# Table of substitution energy and change in volume per atom for phosphorus-doped crystals that contain germanium

For 14 phosphorus-doped crystals that contain germanium, we calculated the substitution energy and change in volume per atom with PET-OMAD-S in UPET, and the results are listed in the table.

```
crystal    crystal structure                                                                defect  substitution energy (eV)  change in volume (%)
Si7Ge                     Pm                                             P-doped, cell of 32 atoms                    -0.054                 -0.94
Ge                  P4_32_12                                             P-doped, cell of 24 atoms                     0.117                 -0.87
Si5Ge3                  Pmm2    P-doped, +1.5% biaxial strain in the (001) plane, cell of 32 atoms                     0.149                 -0.61
Si9Ge5                   R3m                                             P-doped, cell of 42 atoms                     0.163                 -0.58
SiGe                    R-3m                                             P-doped, cell of 32 atoms                     0.346                 -0.46
Si5Ge                   C2/m                                             P-doped, cell of 36 atoms                     0.071                 -0.44
Si4Ge                     Cm                                             P-doped, cell of 30 atoms                     0.197                 -0.43
Si3Ge2Sn                P3m1                                             P-doped, cell of 36 atoms                     0.390                 -0.38
SiGe7                    R3m                                             P-doped, cell of 32 atoms                     0.378                 -0.32
Si3Ge2                    Cm                                             P-doped, cell of 30 atoms                     0.216                 -0.27
Cu2GeTeS2               Imm2                                             P-doped, cell of 30 atoms                     0.825                 -0.04
Si3GeSnC3               P3m1                                             P-doped, cell of 32 atoms                     0.005                 -0.02
SiGe4                   R-3m                                             P-doped, cell of 70 atoms                     0.333                  0.04
Si3Ge2C                 P3m1  P-doped, +2.25% biaxial strain in the (0001) plane, cell of 24 atoms                    -2.410                  0.80
```

The substitution energy and the change in volume per atom of these crystals do not follow each other in any clear way. If we sort the table by change in volume per atom, P-doped Si3Ge2C comes out on top with 0.80 % and P-doped Si7Ge at the bottom with -0.94 %.

The defects are neutral, and their energies are for atoms exchanged with the pure elements.